I used VASP 6.6.1 with r2SCAN to calculate the minimum direct gap, mean nearest-neighbour distance and ionisation energy of 9 films with (001) faces. The table collects the results.

```json
[
  {"crystal": "Y2HfO5(001)", "crystal structure": "Cmcm", "film": "5.4 Å", "minimum direct gap (eV)": 3.26, "mean nearest-neighbour distance (Å)": 2.066, "ionisation energy (eV)": 4.15},
  {"crystal": "CaTiO3(001)", "crystal structure": "Pnma", "film": "5.3 Å", "minimum direct gap (eV)": 3.52, "mean nearest-neighbour distance (Å)": 1.939, "ionisation energy (eV)": 6.24},
  {"crystal": "NaBF4(001)", "crystal structure": "Cmcm", "film": "10.3 Å", "minimum direct gap (eV)": 9.17, "mean nearest-neighbour distance (Å)": 1.547, "ionisation energy (eV)": 9.78},
  {"crystal": "PbS(001)", "crystal structure": "rock salt", "film": "12.0 Å", "minimum direct gap (eV)": 1.71, "mean nearest-neighbour distance (Å)": 2.721, "ionisation energy (eV)": 4.62},
  {"crystal": "CdO(001)", "crystal structure": "rock salt", "film": "16.5 Å", "minimum direct gap (eV)": 1.46, "mean nearest-neighbour distance (Å)": 2.358, "ionisation energy (eV)": 5.00},
  {"crystal": "NbAlO4(001)", "crystal structure": "C2/m", "film": "18.5 Å", "minimum direct gap (eV)": 3.74, "mean nearest-neighbour distance (Å)": 1.858, "ionisation energy (eV)": 7.16},
  {"crystal": "NaSbO2(001)", "crystal structure": "C2/c", "film": "4.4 Å", "minimum direct gap (eV)": 2.99, "mean nearest-neighbour distance (Å)": 2.019, "ionisation energy (eV)": 5.11},
  {"crystal": "SnO2(001)", "crystal structure": "Fd-3m", "film": "6.7 Å", "minimum direct gap (eV)": 1.64, "mean nearest-neighbour distance (Å)": 2.064, "ionisation energy (eV)": 6.52},
  {"crystal": "SnSe(001)", "crystal structure": "rock salt", "film": "12.0 Å", "minimum direct gap (eV)": 0.91, "mean nearest-neighbour distance (Å)": 2.715, "ionisation energy (eV)": 4.33}
]
```

The minimum direct gap of NaBF4(001), 9.17 eV, is the largest in the table, and that of SnSe(001), 0.91 eV, is the smallest. As a rule, the mean nearest-neighbour distance falls as the minimum direct gap rises in this table, though not in every case. The tendency does not hold for PbS(001) and CdO(001). The minimum direct gap of PbS(001) is larger (1.71 eV against 1.46 eV), but its mean nearest-neighbour distance (2.721 Å) is larger than that of CdO(001) (2.358 Å).